## Crystals of space group R-3m: minimum direct gaps

The table below lists the minimum direct gaps of 9 crystals of space group R-3m, calculated with LDA in VASP. The crystal structures had been relaxed with r2SCAN beforehand. The mean atomic mass in the table is not a calculated result but follows directly from the chemical formula.

```
crystal   mean atomic mass (u)  minimum direct gap (eV)
MgSiN2                    20.1                     5.14
Al4GaN5                   24.8                     4.02
AlAgO2                    41.7                     2.81
YCuO2                     46.1                     2.70
Sc4GaN5                   32.0                     1.22
K4CdP2                    47.2                     0.80
Pb2TeS                   143.5                     0.50
Pb4TeS3                  131.6                     0.41
HgPb3Se4                 142.3                     0.34
```

The data suggest an inverse link between mean atomic mass and minimum direct gap, in the sense that a smaller minimum direct gap is mostly found together with a higher mean atomic mass. A counterexample is provided by AlAgO2 and Sc4GaN5. The former has the higher mean atomic mass, 41.7 u as opposed to 32.0 u, but the larger minimum direct gap, 2.81 eV as opposed to 1.22 eV. Taken as a group, the 3 crystals that contain lead have a mean minimum direct gap of 0.42 eV, against 2.78 eV for the rest of the table.